For 7 point defects in crystals that contain sodium, the table gives the maximum atomic spin moment and gap between filled and empty levels. These are calculated values, obtained with PBEsol in VASP 6.6.1.

| crystal | crystal structure | defect | max. spin moment of an atom (μB) | gap between filled and empty levels (eV) |
|---|---|---|---|---|
| NaLiAsPN4 | I-4 | C-doped, cell of 32 atoms | 0.34 | 0.67 |
| NaCrO2 | R-3m | F-doped, cell of 28 atoms | 3.06 | 0.18 |
| Na3InP2O8 | C2/m | Ge-doped, cell of 56 atoms | 0.41 | 0.08 |
| Na2CdCl4 | Pbam | Cl interstitial, cell of 29 atoms | 0.36 | 0.07 |
| Cs2NaCl3 | P-3m1 | Na vacancy, cell of 23 atoms | 0.10 | 0.00 |
| NaTlO2 | R-3m | Cd-doped, cell of 28 atoms | 0.10 | 0.00 |
| Na2PdC2 | P-3m1 | Pd-on-Na antisite, −2% biaxial strain in the (0001) plane, cell of 30 atoms | 0.28 | 0.00 |

On the whole, a larger gap between filled and empty levels goes with a larger maximum atomic spin moment, but not in every case. Compare C-doped NaLiAsPN4 and Ge-doped Na3InP2O8. The gap between filled and empty levels is larger for C-doped NaLiAsPN4 (0.67 eV against 0.08 eV), but the maximum atomic spin moment of C-doped NaLiAsPN4 is smaller (0.34 μB against 0.41 μB), contrary to the trend.